We compute the mean nearest-neighbour distance and density of 10 crystals that contain nitrogen with PET-MAD-S 1.6, using UPET, and collect the results in the table below. The mean atomic mass column reflects the composition only and is not a result of the calculations.

| crystal | structure | mean nearest-neighbour distance (Å) | mean atomic mass (u) | density (g/cm³) |
|---|---|---|---|---|
| SiC2N4 | Pn-3m | 1.2651 | 15.4 | 1.233 |
| Al5BN6 | P3m1 | 1.8011 | 19.1 | 3.277 |
| Sc2Al3BN6 | Cm | 1.8186 | 22.1 | 3.420 |
| CuCNO | Cm | 1.3698 | 26.4 | 3.298 |
| InAlN2 | C2/m | 2.1015 | 42.5 | 6.672 |
| NbN | P-62m | 2.0801 | 53.5 | 7.726 |
| TiMo3N2 | Imm2 | 2.0867 | 60.6 | 8.466 |
| TaNb3As2N2 | Cm | 2.3481 | 79.7 | 9.427 |
| HfTiN | Pmn2_1 | 2.1418 | 80.1 | 9.665 |
| ZrHfN | Cmmm | 2.2371 | 94.6 | 9.995 |

ZrHfN has the highest density in the table (9.995 g/cm³), and SiC2N4 has the lowest density (1.233 g/cm³). The density and the mean atomic mass follow a common trend: where the density is higher, the mean atomic mass is usually higher too. The trend does not hold for Sc2Al3BN6 and CuCNO. Although the density of Sc2Al3BN6 is higher (3.420 g/cm³ against 3.298 g/cm³), its mean atomic mass is lower (22.1 u against 26.4 u). The lower density of CuCNO compared with Sc2Al3BN6, despite its heavier atoms, follows from the room those atoms take up: the volume per atom is 13.3 Å³ for CuCNO and 10.8 Å³ for Sc2Al3BN6. Density is mean atomic mass over volume per atom.